Here we collect the band gap and net spin moment per atom of 9 crystals of three elements. The values come from calculations with HSE03, run in VASP 6.6.1. All structures had already been relaxed with r2SCAN. The calculations here used those structures. The mean atomic mass is listed for reference. It was not computed. It is fixed by the formula.

```
crystal   structure  mean atomic mass (u)  band gap (eV)  net moment per atom (μB)
MnBeSe2       P-4m2                    55          1.768                     1.250
MnBe3Se4      P-43m                    50          2.528                     0.625
MnGeO3          R-3                    35          3.285                     0.000
ZrMnO3          R-3                    39          4.250                     0.000
HfVO4          R-3m                    49          0.000                     0.167
FePdTe2       P-3m1                   104          0.000                     0.710
CsCoCl3    P6_3/mmc                    60          2.893                     0.600
Mn3BeSe4      P-43m                    61          1.906                     1.875
Sr3Mn2O8       R-3m                    39          2.895                     0.308
```

Now compare mean atomic mass and net spin moment per atom. Crystals with a higher mean atomic mass mostly have a larger net spin moment per atom as well. This is a tendency, not a strict rule. The trend does not hold for every pair. Compare HfVO4 with Sr3Mn2O8. The mean atomic mass of HfVO4 is 49 u, that of Sr3Mn2O8 is 39 u. But the net spin moment per atom of HfVO4 is smaller, at 0.167 μB against 0.308 μB. Split the table in two. The 3 crystals that contain selenium have a mean net spin moment per atom of 1.250 μB. The others have a mean of 0.297 μB.